### Table of elastic constant C13, elastic constant C44, band gap and elastic constant C33 for crystals of two elements

The following 8 crystals of two elements were calculated with r2SCAN+rVV10. The program was VASP. The table shows their elastic constant C13, elastic constant C44, band gap and elastic constant C33.

```
crystal	structure	C13 (GPa)	C44 (GPa)	band gap (eV)	C33 (GPa)
ScTe	NiAs type	61	65.46	0.00	116.97
PdBi2	I4/mmm	46	13.43	0.00	66.89
TaSi2	I4/mmm	108	203.16	0.00	451.14
SnSe	P6_3mc	13	12.29	0.19	28.45
TiS2	P6_3mc	10	8.02	0.25	42.34
Tl2Te5	I4/m	10	11.42	0.27	49.50
PtS2	CdI2 type	27	24.96	0.76	24.11
MoS2	P6_3/mmc	11	15.97	1.01	51.07
```

On the whole, the elastic constant C13 is lower where the band gap is larger. This is a tendency, not a law. Compare PtS2 and TiS2. The band gap of PtS2 is larger, at 0.76 eV against 0.25 eV. Yet its elastic constant C13 is higher: 27 GPa against 10 GPa. We may divide the table into two groups. The 3 crystals that contain sulfur have a mean band gap of 0.67 eV. The others have one of 0.09 eV.